Computed mean nearest-neighbour distance and surface energy in films that contain scandium

The table below lists the mean nearest-neighbour distance and surface energy of 9 films that contain scandium, all calculated with PET-MAD-S 1.6 in UPET 0.3.1.

```
crystal         crystal structure    film  mean nearest-neighbour distance (Å)  surface energy (J/m²)
ScInTe2(11-20)               R-3m  10.4 Å                                 2.95                  0.466
ScSb(001)               rock salt  14.7 Å                                 2.90                  0.593
ScP(001)                rock salt  15.8 Å                                 2.63                  0.864
Y2Sc3N5(010)                 Immm   4.6 Å                                 2.17                  1.134
Sc3Al2N5(010)                Immm   8.8 Å                                 2.10                  1.283
ScAuSn(110)          half-Heusler   9.1 Å                                 2.76                  1.395
YSc4N5(110)                  I4/m   5.1 Å                                 2.06                  2.182
ScInN2(010)                  C2/m   4.9 Å                                 2.18                  2.563
Sc3In2N5(100)                C2/m  14.0 Å                                 2.15                  3.079
```

- Among these crystals, ScInTe2(11-20) has the largest mean nearest-neighbour distance, at 2.95 Å, while YSc4N5(110) has the smallest, at 2.06 Å.
- In most cases, a crystal with a higher surface energy than another has a smaller mean nearest-neighbour distance.
- An example of an exception is provided by ScInN2(010) and Sc3Al2N5(010). The surface energy is higher for ScInN2(010) (2.563 J/m²) than for Sc3Al2N5(010) (1.283 J/m²), but the mean nearest-neighbour distance is larger for ScInN2(010), at 2.18 Å against 2.10 Å.
- A second exception concerns ScAuSn(110) and Y2Sc3N5(010). Although ScAuSn(110) has the higher surface energy (1.395 J/m² against 1.134 J/m²), its mean nearest-neighbour distance is larger than that of Y2Sc3N5(010) (2.76 Å against 2.17 Å).